Calculations with PBE in Quantum ESPRESSO 7.5 yield the distance to the site's neighbours and density of states near the Fermi level for 9 point defects in crystals that contain tantalum. These values make up the table.

```
crystal    crystal structure                      defect  mean distance to neighbours (Å)  DOS within 0.4 eV of the Fermi level (states/eV per atom)
Ba2HfTaO6             P4/mmm                     16.7% N                            2.117                                                      0.000
Ta2Si3C5                P3m1                        5% B                            2.096                                                      0.203
ZrTaC2                  R-3m  Mn-doped, cell of 28 atoms                            2.255                                                      0.335
Ta3Nb2C5              I4/mmm                       20% B                            2.262                                                      0.338
TaNb2CN2                P3m1                      25% Bi                            2.831                                                      0.494
TaMoS4                     –              12.5% P, sheet                            2.451                                                      0.556
TaAsBr                     –               25% Ge, sheet                            3.101                                                      0.581
TaMo                    Cmmm                      25% Mn                            2.769                                                      0.709
Ta                       bcc  Fe-doped, cell of 32 atoms                            2.775                                                      1.207
```

- Among these crystals, Fe-doped Ta reaches the highest density of states near the Fermi level. The crystal with the lowest density of states near the Fermi level is Ba2HfTaO6 with 16.7% N.
- On the whole, the crystals with the higher density of states near the Fermi level are also those with the larger distance to the site's neighbours.
- Compare TaMo with 25% Mn with TaNb2CN2 with 25% Bi. The density of states near the Fermi level is 0.709 states/eV per atom for TaMo with 25% Mn and 0.494 states/eV per atom for TaNb2CN2 with 25% Bi. The distance to the site's neighbours, however, is 2.769 Å for TaMo with 25% Mn and 2.831 Å for TaNb2CN2 with 25% Bi, so it is smaller for TaMo with 25% Mn.
- The comparison of Fe-doped Ta and TaAsBr with 25% Ge likewise runs against the tendency. Fe-doped Ta has a density of states near the Fermi level of 1.207 states/eV per atom, which is higher than the 0.581 states/eV per atom of TaAsBr with 25% Ge. Its distance to the site's neighbours of 2.775 Å is nevertheless smaller than the 3.101 Å of TaAsBr with 25% Ge.